Using PET-MAD-S 1.6 in UPET, we obtained the density, mean nearest-neighbour distance and formation energy of 10 crystals that contain lithium. The table shows them. The mean atomic mass comes from the chemical formula, not from the calculations.

| crystal | mean atomic mass (u) | density (g/cm³) | mean nearest-neighbour distance (Å) | formation energy (eV/atom) |
|---|---|---|---|---|
| LiLaPbP2 (Pmmm) | 83 | 6.22 | 2.708 | -0.832 |
| Li2AlRh (F-43m) | 36 | 4.52 | 2.580 | -0.490 |
| LiSi2N3 (Cmc2_1) | 18 | 3.00 | 1.767 | -1.339 |
| LiAlS2 (P3m1) | 25 | 2.06 | 2.231 | -1.340 |
| Li3Zn (I4/mmm) | 22 | 2.17 | 2.849 | -0.092 |
| LiAg (NiAs type) | 57 | 5.94 | 2.784 | -0.128 |
| LiIr2Sn (Heusler) | 128 | 14.51 | 2.667 | -0.247 |
| Li3Mg2Bi2 (C2/m) | 70 | 4.92 | 2.809 | -0.146 |
| LiMgSn (half-Heusler) | 50 | 3.76 | 2.780 | -0.109 |
| LiAg2Bi (Heusler) | 108 | 8.83 | 2.976 | -0.125 |

The largest mean nearest-neighbour distance in the table belongs to LiAg2Bi (2.976 Å). The smallest mean nearest-neighbour distance belongs to LiSi2N3 (1.767 Å). Formation energy and mean nearest-neighbour distance mostly rise together. A higher formation energy usually comes with a larger mean nearest-neighbour distance. An exception is LiMgSn. Its formation energy of -0.109 eV/atom is higher than the -0.146 eV/atom of Li3Mg2Bi2. Its mean nearest-neighbour distance of 2.780 Å is smaller than the 2.809 Å of Li3Mg2Bi2.